Crystals of space group R-3m compared by effective electron mass and band gap

The table lists the effective electron mass and band gap of 9 crystals of space group R-3m, calculated with PBE in CP2K 2026.2.

\begin{tabular}{lrr}
\hline
crystal & electron mass (mₑ) & band gap (eV) \\
\hline
Ba2TeO & 0.4 & 1.1 \\
LiAg3O2 & 2.3 & 0.8 \\
RbYS2 & 0.5 & 2.3 \\
LiCuCl2 & 0.4 & 1.3 \\
Li4AgF5 & 1.7 & 2.2 \\
Y4GaN5 & 0.3 & 0.6 \\
Ba2HgB2O6 & 0.4 & 1.4 \\
SnCN2 & 0.5 & 0.6 \\
TaVO4 & 0.8 & 0.7 \\
\hline
\end{tabular}

A clear trend of the effective electron mass with the band gap is not found for these crystals.